### Sheets that contain silver: calculated layer spacing and energy above the bulk

For 6 sheets that contain silver, the layer spacing and energy above the bulk were determined by calculation. The method was PET-OMat-S+D3(BJ) and the code was UPET.

| crystal | form | layer spacing (Å) | energy above the bulk (J/m²) |
|---|---|---|---|
| InAgCl4 | 2 layers | 5.7750 | 0.21 |
| AlAgCl4 | 4 layers | 5.6680 | 0.23 |
| GaAgBr4 | 2 layers | 6.0908 | 0.23 |
| Ga2AgSbS5 | 2 layers | 15.8581 | 0.30 |
| AgBiP2Se6 | 2 layers | 6.6457 | 0.37 |
| CuAgI2 | 2 layers | 6.1734 | 0.38 |

Of the crystals considered, CuAgI2 has the highest energy above the bulk, at 0.38 J/m², whereas InAgCl4 has the lowest, at 0.21 J/m². In broad terms, the energy above the bulk tends to be higher where the layer spacing is larger. Comparing Ga2AgSbS5 with CuAgI2 illustrates a departure from the trend. With a layer spacing of 15.8581 Å against 6.1734 Å, Ga2AgSbS5 might be expected to follow the pattern, yet its energy above the bulk of 0.30 J/m² is lower than the 0.38 J/m² found for CuAgI2. Comparing GaAgBr4 with CuAgI2, the layer spacing is almost unchanged (6.0908 Å and 6.1734 Å), yet the energy above the bulk separates them clearly, with 0.23 J/m² and 0.38 J/m².